For 13 crystals of space group Pmmn, the longitudinal speed of sound and shear modulus were calculated with PET-OMAD-S using UPET 0.3.1, and the results are collected in the table below.

| crystal | longitudinal speed of sound (km/s) | shear modulus (GPa) |
|---|---|---|
| WMoSi4 | 7.2 | 163.9 |
| ZrTiC2 | 8.6 | 157.2 |
| ZrHfN2 | 6.4 | 148.3 |
| RuC2 | 8.0 | 143.9 |
| YScN2 | 8.2 | 134.8 |
| ScInN2 | 7.0 | 106.3 |
| CuIr | 4.8 | 100.0 |
| MgCdO2 | 6.1 | 68.7 |
| AlNi | 6.3 | 62.0 |
| AlCu | 5.7 | 52.4 |
| Nb2O5 | 7.0 | 49.6 |
| AlAg | 4.8 | 45.5 |
| V2O5 | 5.0 | 26.3 |

The shear modulus ranges from 26.3 GPa for V2O5 to 163.9 GPa for WMoSi4. The shear modulus and the longitudinal speed of sound broadly move together. A crystal with a higher shear modulus will usually have a higher longitudinal speed of sound, though not always.

Compare CuIr with Nb2O5: CuIr has the higher shear modulus (100.0 GPa against 49.6 GPa) but the lower longitudinal speed of sound (4.8 km/s against 7.0 km/s). A further exception is WMoSi4 compared with YScN2: WMoSi4 has the higher shear modulus (163.9 GPa against 134.8 GPa), yet its longitudinal speed of sound is lower (7.2 km/s against 8.2 km/s). Of the crystals in the table, 3 contain oxygen. Their mean shear modulus is 48.2 GPa, whereas that of the rest is 111.4 GPa.